Calculated minimum direct gap, volume per atom and density of crystals that contain yttrium

The table below gives the minimum direct gap, volume per atom and density of 12 crystals that contain yttrium. All values come from PBE calculations carried out in GPAW.

| crystal | structure | minimum direct gap (eV) | volume per atom (Å³) | density (g/cm³) |
|---|---|---|---|---|
| Y3BePS4 | P-43m | 1.7 | 22.499 | 3.6 |
| YScGaN3 | P3m1 | 1.9 | 11.928 | 5.7 |
| YScN2 | R3m | 2.2 | 16.395 | 4.1 |
| CaY2S4 | spinel | 2.5 | 27.154 | 3.0 |
| Na3CaYSe4 | P-43m | 2.7 | 31.356 | 3.0 |
| SrY2SnO6 | R32 | 1.6 | 15.484 | 5.1 |
| LaYBr3Cl3 | P-6 | 3.4 | 28.025 | 4.3 |
| YGeSbS4 | I-4m2 | 0.3 | 23.487 | 4.2 |
| YCuO2 | P6_3/mmc | 2.6 | 15.602 | 4.9 |
| Y2O3 | R-3c | 4.6 | 14.675 | 5.1 |
| Y2Cl3 | C2/m | 0.8 | 27.056 | 3.5 |
| YScAlN3 | C2/m | 1.3 | 11.611 | 4.8 |

The data reveal no systematic link between the volume per atom and the minimum direct gap. For the minimum direct gap, Y2O3 marks the upper end of the table at 4.6 eV, and YGeSbS4 marks the lower end at 0.3 eV.